Minimum direct gaps for a set of crystals that contain silicon

The table lists the minimum direct gaps of 11 crystals that contain silicon, calculated with HSE06 in the unnamed code. All values refer to crystal structures that had been relaxed with PBEsol in an earlier step. The mean atomic mass listed in the table is obtained from the formula and does not depend on the calculations.

```
crystal      structure  mean atomic mass (u)  minimum direct gap (eV)
SiC           wurtzite                    20                     5.06
Si3GeO8            R3m                    24                     6.59
K2Ag2SiGeO6         C2                    41                     2.82
ZrSiO4          P2_1/c                    31                     4.40
TiSi3O8           P3m1                    22                     6.21
Si2GeO6             C2                    25                     6.86
SiO2          I4_1/amd                    20                     8.97
Si2SnO6             C2                    30                     5.43
Si2N2O          Cmc2_1                    20                     6.52
Si2GeSnO8         Imm2                    31                     4.59
SiGeSnCO8         Imm2                    30                     3.87
```

The largest minimum direct gap in the table belongs to SiO2 (8.97 eV), the smallest minimum direct gap to K2Ag2SiGeO6 (2.82 eV). Minimum direct gap and mean atomic mass are negatively correlated in this set: crystals whose minimum direct gap is larger mostly have a lower mean atomic mass. This does not apply to every pair. Si2GeO6 has a larger minimum direct gap than SiC (6.86 eV and 5.06 eV) and nevertheless a higher mean atomic mass (25 u and 20 u).